# Calculated maximum atomic spin moment and gap between filled and empty levels of point defects in crystals that contain silicon

This table collects calculated maximum atomic spin moment and gap between filled and empty levels for 10 point defects in crystals that contain silicon. All values come from MS2 calculations carried out in VASP. Structural relaxation had been carried out earlier with r2SCAN.

```
crystal     crystal structure                        defect  max. spin moment of an atom (μB)  gap between filled and empty levels (eV)
Si3Ge2SnN8                 Pm    Cr-doped, cell of 28 atoms                               1.8                                       1.6
Si2SnN4                    Pm    Cr-doped, cell of 28 atoms                               1.7                                       1.2
Si3Ge3N8                  P-6  Ge vacancy, cell of 27 atoms                               0.6                                       0.6
Si2GeN4                P2_1/m     C-doped, cell of 28 atoms                               0.4                                       1.2
Si2N2O                 Cmc2_1     B-doped, cell of 30 atoms                               0.3                                       0.3
TiSiC2                    R3m     B-doped, cell of 28 atoms                               0.2                                       0.0
SiO2                 P4_12_12                      12.5% Sb                               0.2                                       1.1
Sr2SiCN4                 C2/m    Sb-doped, cell of 32 atoms                               0.2                                       0.7
MgSiO3                   C2/c                        25% Sb                               0.2                                       0.3
Si5GeN8                   I-4                        10% Al                               0.1                                       0.0
```

As a rule, though not without exceptions, the crystals whose maximum atomic spin moment is larger also have the larger gap between filled and empty levels. The tendency does not hold for B-doped Si2N2O and SiO2 with 12.5% Sb. With a maximum atomic spin moment of 0.3 μB, B-doped Si2N2O exceeds SiO2 with 12.5% Sb (0.2 μB), while its gap between filled and empty levels of 0.3 eV is smaller than the 1.1 eV of SiO2 with 12.5% Sb.